## Calculated degree of spin polarisation near the Fermi level, maximum atomic spin moment and density of states near the Fermi level of crystals that contain iron

This table collects r2SCAN results for the degree of spin polarisation near the Fermi level, maximum atomic spin moment and density of states near the Fermi level of 11 crystals that contain iron. I performed the calculations with VASP 6.6.1. The geometries come from an earlier relaxation with PBE, not from the method used for the properties.

| crystal | degree of spin polarisation (%) | max. spin moment of an atom (μB) | DOS within 0.2 eV of the Fermi level (states/eV per atom) |
|---|---|---|---|
| FeCO3 (R-3c) | 100.0 | 3.69 | 0.85 |
| Fe5Co3Pt2 (R-3m) | 68.7 | 3.17 | 0.88 |
| FeNi4Pd2Pt (P4mm) | 68.5 | 3.28 | 0.98 |
| MgFeCo2 (Heusler) | 66.6 | 2.86 | 0.90 |
| Fe4CoPt3 (I4/mmm) | 64.7 | 3.17 | 0.84 |
| FeCo3 (C2/m) | 61.9 | 2.86 | 0.69 |
| FeB (Pnma) | 43.2 | 2.09 | 0.57 |
| Fe4N (P-43m) | 43.0 | 2.63 | 0.69 |
| Al3FeCo4 (P4/mmm) | 18.3 | 2.99 | 0.39 |
| MnFe5Co4 (P4/mmm) | 11.7 | 3.03 | 0.40 |
| FeCo2SnC (P4/mmm) | 9.9 | 2.00 | 0.43 |

I find the largest maximum atomic spin moment for FeCO3 and the smallest for FeCo2SnC, at 3.69 μB and 2.00 μB respectively. I observe a tendency for the degree of spin polarisation near the Fermi level to increase along with the maximum atomic spin moment, with some exceptions. Compare MnFe5Co4 and FeB. The maximum atomic spin moment of MnFe5Co4 is larger (3.03 μB against 2.09 μB), but its degree of spin polarisation near the Fermi level is lower (11.7 % against 43.2 %), contrary to the tendency. The 3 crystals that contain platinum have a mean maximum atomic spin moment of 3.21 μB, against 2.77 μB for the rest.